Using SevenNet, the transverse speed of sound, volume per atom and Poisson's ratio of 10 crystals that contain nitrogen were calculated with SevenNet-l3i5. The results are set out in the table below.

```
crystal	structure	transverse speed of sound (km/s)	volume per atom (Å³)	Poisson's ratio
TiN	rock salt	5.12	9.6	0.29
Ta2MoN3	P-6m2	3.12	10.7	0.33
HfCrN2	P-6	2.17	11.1	0.40
HfVCN	R3m	3.84	10.5	0.29
ScGaN2	P3m1	3.35	13.2	0.35
W6P5N	P-62m	2.72	13.5	0.32
Si3Ge2SnN8	C2	4.45	11.3	0.30
ZrHfN2	Cm	3.45	12.0	0.29
TiVN2	Pmm2	4.92	9.2	0.29
MoN	wurtzite	2.47	12.0	0.41
```

There is a tendency for transverse speed of sound and Poisson's ratio to run in opposite directions: a higher transverse speed of sound generally comes with a lower Poisson's ratio. Not every pair fits, however. For ScGaN2 and W6P5N the transverse speed of sound is 3.35 km/s and 2.72 km/s, and the Poisson's ratio is 0.35 and 0.32, so the higher transverse speed of sound here goes with the higher Poisson's ratio.